Computed defect formation energy, maximum shift of a host atom and outward shift of the neighbours across a set of point defects in crystals that contain silicon

Listed here are 13 point defects in crystals that contain silicon together with their defect formation energy, maximum shift of a host atom and outward shift of the neighbours, which were obtained from PET-OMAD-S calculations in UPET.

```
crystal     crystal structure                                                                              defect  defect formation energy (eV)  max. shift of a host atom (Å)  mean outward shift of neighbours (Å)
SiGe7Sn4                 P3m1                                          Sn vacancy (site 3 of 4), cell of 35 atoms                          2.03                          0.622                                 -0.59
SiGe5                    Imm2  Ge vacancy (next to 4 Ge), +1% biaxial strain in the (001) plane, cell of 29 atoms                          2.51                          0.559                                 -0.40
TiCo2NiSi5               Imm2                                                        Ti vacancy, cell of 35 atoms                          2.74                          0.154                                 -0.04
ZrCuSiP                P4/nmm                                                        Zr vacancy, cell of 31 atoms                          4.69                          0.066                                 -0.03
Si5SnC6                    Cm                                           C vacancy (site 1 of 6), cell of 35 atoms                          0.68                          0.204                                 -0.01
NiPd2PtSi4                 Pm                                   Pd-on-Pt antisite (site 2 of 2), cell of 32 atoms                          0.25                          0.026                                 -0.01
W2MoSi6                  C222                                                  Mo-on-W antisite, cell of 36 atoms                         -0.57                          0.008                                  0.00
PdPtSiGe               Pmn2_1                                                 Pt-on-Ge antisite, cell of 32 atoms                          0.68                          0.296                                  0.04
W3Si4Ge2                 Fmm2                          Ge-on-W antisite (next to 2 Ge and 8 Si), cell of 27 atoms                          4.08                          0.081                                  0.06
PdPtSi2                Pmc2_1                   Pd-on-Si antisite (next to 4 Pd, 2 Pt and 2 Si), cell of 32 atoms                          0.62                          0.288                                  0.07
SiC                       R3m                                           C vacancy (site 3 of 5), cell of 39 atoms                          3.35                          0.090                                  0.08
LaRu2Si2               I4/mmm                                                 Si-on-Ru antisite, cell of 25 atoms                          1.08                          0.107                                  0.10
Si3GeSn2                   Cm                                   Sn-on-Si antisite (site 4 of 6), cell of 24 atoms                          0.04                          0.194                                  0.16
```

Among these crystals, the Sn vacancy in SiGe7Sn4 has the largest maximum shift of a host atom, 0.622 Å, and the Mo-on-W antisite in W2MoSi6 the smallest maximum shift of a host atom, 0.008 Å. For these entries, knowing the outward shift of the neighbours does not allow the maximum shift of a host atom to be judged in any clear way. On average, crystals that contain germanium (5 of them) show a maximum shift of a host atom of 0.350 Å, and the others one of 0.118 Å. The defects are neutral, and their energies refer to atoms exchanged with the pure elements.